Table of mean nearest-neighbour distance, band gap and formation energy for crystals of space group P-4m2 that contain chlorine

Listed are 9 crystals of space group P-4m2 that contain chlorine with their mean nearest-neighbour distance, band gap and formation energy, as calculated in GPAW with PBEsol. The mean atomic mass came from the formula, not from the calculations.

```
crystal        mean nearest-neighbour distance (Å)  band gap (eV)  formation energy (eV/atom)  mean atomic mass (u)
Pb2NCl                                        2.49           0.00                      0.0628                 116.0
Pt2NCl                                        2.12           0.00                      0.2984                 109.9
Sn2NCl                                        2.36           0.00                     -0.1072                  71.7
Pd2NCl                                        2.12           0.00                      0.1849                  65.6
CuAgCl2                                       2.36           0.29                     -0.4069                  60.6
Ca6As2Br3Cl3                                  2.85           1.59                     -1.9715                  52.6
ZrPCl                                         2.61           0.41                     -0.9227                  52.5
Ni2NCl                                        1.96           0.00                      0.0574                  41.7
Na4InBH8Cl2O8                                 1.38           3.52                     -1.5153                  17.7
```

In most pairs of crystals, the one with the higher formation energy had the smaller band gap. Na4InBH8Cl2O8 and Ca6As2Br3Cl3 did not fit the tendency. Na4InBH8Cl2O8 had the higher formation energy, -1.5153 eV/atom against -1.9715 eV/atom, and still the larger band gap, 3.52 eV against 1.59 eV. Down the group (Ni2NCl 0.0574 eV/atom, Pd2NCl 0.1849 eV/atom, Pt2NCl 0.2984 eV/atom), the formation energy went up step by step.

PBEsol band gaps tend to be smaller than the measured ones.